### Calculated gap between filled and empty levels, substitution energy and maximum atomic spin moment for point defects in crystals that contain magnesium

Each row is one of 8 point defects in crystals that contain magnesium. The columns give gap between filled and empty levels, substitution energy and maximum atomic spin moment. Every value was calculated with r2SCAN, using VASP 6.6.1.

| crystal | crystal structure | defect | gap between filled and empty levels (eV) | substitution energy (eV) | max. spin moment of an atom (μB) |
|---|---|---|---|---|---|
| MgRh2O4 | spinel | Cr-doped, cell of 28 atoms | 1.54 | -3.95 | 2.863 |
| MgSe | wurtzite | P-doped, cell of 48 atoms | 0.87 | 3.17 | 0.305 |
| MgVO3 | Cmcm | Bi-doped, cell of 40 atoms | 0.72 | 5.18 | 1.037 |
| MgZn4O5 | I4/mmm | Cu-doped, cell of 50 atoms | 0.66 | 2.06 | 0.642 |
| MgCN2 | P6_3/mmc | Au-doped, cell of 72 atoms | 0.58 | 6.43 | 0.420 |
| Mg4ZnHgSe2S4 | Cm | Bi-doped, cell of 24 atoms | 0.38 | 3.69 | 0.340 |
| MgGeP2 | I-42d | Ag-doped, cell of 40 atoms | 0.00 | 2.22 | 0.125 |
| Mg3Nb6O11 | P-3m1 | Zr-doped, cell of 40 atoms | 0.00 | -0.62 | 0.132 |

The gap between filled and empty levels and the maximum atomic spin moment tend to rise together. Crystals with a larger gap between filled and empty levels mostly have a larger maximum atomic spin moment. Not every pair fits. For P-doped MgSe, the gap between filled and empty levels is 0.87 eV, larger than the 0.66 eV of Cu-doped MgZn4O5. Its maximum atomic spin moment of 0.305 μB is smaller than the 0.642 μB of Cu-doped MgZn4O5.